### Computed Debye temperature, elastic constant C12 and maximum zone-centre phonon frequency without LO shift across crystals that contain osmium

For 7 crystals that contain osmium, we calculated the Debye temperature, elastic constant C12 and maximum zone-centre phonon frequency without LO shift using MACE-MPA-0 as implemented in MACE, and the results are collected here.

| crystal | structure | elastic Debye temperature (K) | C12 (GPa) | max. phonon at Γ, no LO shift (cm⁻¹) |
|---|---|---|---|---|
| MnCoOsSi | F-43m | 426.84 | 172 | 290.6 |
| ZrOs | CsCl type | 356.74 | 162 | 165.4 |
| Zr2Co3Os | R-3m | 331.01 | 144 | 269.3 |
| Ba2TaOsO6 | P4/mmm | 381.75 | 131 | 587.1 |
| Ba2AlOsO6 | Fm-3m | 443.03 | 122 | 692.4 |
| Ca2GaOsO6 | Fm-3m | 465.04 | 117 | 836.9 |
| Sr2OsGeO6 | Fm-3m | 472.21 | 108 | 740.6 |

- Crystals with a higher Debye temperature tend to have a higher maximum zone-centre phonon frequency without LO shift as well.
- The trend does not hold for MnCoOsSi and Ba2TaOsO6. Although MnCoOsSi has the higher Debye temperature (426.84 K versus 381.75 K), its maximum zone-centre phonon frequency without LO shift of 290.6 cm⁻¹ is lower than the 587.1 cm⁻¹ of Ba2TaOsO6.
- Among these crystals, Sr2OsGeO6 has the highest Debye temperature (472.21 K) and Zr2Co3Os the lowest (331.01 K).